## Maximum zone-centre phonon frequency without LO shift, lattice parameter a, lattice parameter b and transverse speed of sound across a set of crystals of space group Immm that contain nitrogen

Using SevenNet-0 calculations run in SevenNet, the maximum zone-centre phonon frequency without LO shift, lattice parameter a, lattice parameter b and transverse speed of sound were determined for 14 crystals of space group Immm that contain nitrogen. The results are shown below.

| crystal | max. phonon at Γ, no LO shift (cm⁻¹) | a (Å) | b (Å) | transverse speed of sound (km/s) |
|---|---|---|---|---|
| Ti5CN4 | 594 | 3.0175 | 4.270 | 5.4 |
| Sc4AlN5 | 691 | 3.1166 | 4.479 | 5.2 |
| Sc4GaN5 | 667 | 3.1591 | 4.474 | 4.9 |
| YSc4N5 | 633 | 3.2475 | 4.615 | 4.7 |
| YSc2N3 | 547 | 3.2843 | 4.674 | 4.7 |
| Ti4NbN5 | 547 | 3.0325 | 4.300 | 4.5 |
| Sc4InN5 | 591 | 3.2216 | 4.565 | 4.3 |
| HfTi4N5 | 563 | 3.0568 | 4.323 | 4.2 |
| HfTi2N3 | 500 | 3.0933 | 4.367 | 3.7 |
| Ti4WN5 | 541 | 3.0283 | 4.247 | 3.6 |
| Zr4NbN5 | 446 | 3.2508 | 4.588 | 3.4 |
| Y3In2N5 | 506 | 3.4453 | 4.811 | 3.4 |
| Hf3C2N | 568 | 3.2669 | 4.610 | 3.2 |
| Gd2TiN3 | 475 | 3.3067 | 4.776 | 3.1 |

On the whole, the maximum zone-centre phonon frequency without LO shift follows the transverse speed of sound, with crystals of higher transverse speed of sound mostly showing a higher maximum zone-centre phonon frequency without LO shift. The trend does not hold for every pair. For HfTi2N3 the transverse speed of sound is 3.7 km/s, higher than the 3.2 km/s of Hf3C2N, but the maximum zone-centre phonon frequency without LO shift of HfTi2N3 is 500 cm⁻¹, which is lower than the 568 cm⁻¹ found for Hf3C2N. Averaged over the 5 crystals that contain scandium, the maximum zone-centre phonon frequency without LO shift is 626 cm⁻¹, compared with 527 cm⁻¹ for the others. Among all entries, the highest maximum zone-centre phonon frequency without LO shift is found for Sc4AlN5 and the lowest maximum zone-centre phonon frequency without LO shift for Zr4NbN5, with values of 691 cm⁻¹ and 446 cm⁻¹ respectively.